For 16 crystals of space group Pmm2, the minimum direct gap and mean nearest-neighbour distance were calculated with vdW-DF-cx in SIESTA. The results are given in the following table.

| crystal | minimum direct gap (eV) | mean nearest-neighbour distance (Å) |
|---|---|---|
| Ca3SbAs | 0.8 | 2.97 |
| CuAuIBr | 0.2 | 2.58 |
| CdHgPBr | 1.0 | 2.56 |
| WMo3Se2S6 | 1.3 | 2.43 |
| CaTiCl2O2 | 1.4 | 2.19 |
| TiHgCl2O2 | 2.0 | 2.18 |
| TiCdCl2O2 | 2.1 | 2.16 |
| HfSnPb2O6 | 2.1 | 2.15 |
| ZrSn2Pb3O9 | 1.7 | 2.15 |
| TiZnCl2O2 | 2.1 | 2.10 |
| BaSrTi2O6 | 2.1 | 2.09 |
| TaPb2SbO6 | 1.0 | 2.08 |
| TiSnPb2O6 | 1.9 | 2.07 |
| ZrTiPb2O6 | 2.4 | 2.06 |
| Mg3ZnO4 | 2.8 | 2.03 |
| Al3B5N8 | 3.0 | 1.53 |

The data indicate that minimum direct gap and mean nearest-neighbour distance tend to move in opposite directions. A larger minimum direct gap is mostly accompanied by a smaller mean nearest-neighbour distance. This does not hold for TiHgCl2O2 and TaPb2SbO6. The minimum direct gap is 2.0 eV for TiHgCl2O2 and 1.0 eV for TaPb2SbO6, whereas the mean nearest-neighbour distance is 2.18 Å for TiHgCl2O2 and 2.08 Å for TaPb2SbO6, so that the mean nearest-neighbour distance of TiHgCl2O2 is larger.

The results for TiCdCl2O2 and TiSnPb2O6 do not follow the tendency either. TiCdCl2O2 shows the larger minimum direct gap of the two (2.1 eV compared with 1.9 eV), whereas its mean nearest-neighbour distance, at 2.16 Å, is larger than the value of 2.07 Å obtained for TiSnPb2O6. At 2.97 Å, the mean nearest-neighbour distance of Ca3SbAs is the largest in this set. That of Al3B5N8, at 1.53 Å, is the smallest. A monotonic increase in mean nearest-neighbour distance is seen down the group in the series TiZnCl2O2 2.10 Å, TiCdCl2O2 2.16 Å, TiHgCl2O2 2.18 Å.

Calculations of this kind do not establish whether all of these crystals can be made, and some of them exist only on paper.